The lattice parameter a and density in this table come from rev-vdW-DF2 calculations in Quantum ESPRESSO and cover 12 crystals of space group P-6m2 that contain iodine.

| crystal | a (Å) | density (g/cm³) |
|---|---|---|
| Ge3SnI8 | 4.1358 | 4.74 |
| NbPI | 3.7189 | 5.48 |
| ZnPbBiI | 3.9091 | 7.24 |
| NbSbI | 3.4743 | 7.37 |
| MoAsI | 3.4170 | 7.58 |
| CrWP2I2 | 3.3583 | 7.60 |
| WMoP2I2 | 3.3781 | 8.08 |
| WPI | 3.3776 | 9.27 |
| MoBiI | 3.4449 | 9.29 |
| WSbI | 3.3737 | 9.90 |
| WAsI | 3.3929 | 9.92 |
| WBiI | 3.3948 | 11.30 |

- I see a general tendency for a larger lattice parameter a to go with a lower density.
- WBiI does not fit the trend. Compared with CrWP2I2, its lattice parameter a is larger (3.3948 Å against 3.3583 Å), while its density is higher (11.30 g/cm³ against 7.60 g/cm³).
- Mean density: 9.35 g/cm³ for the 6 crystals that contain tungsten, 6.95 g/cm³ for all others.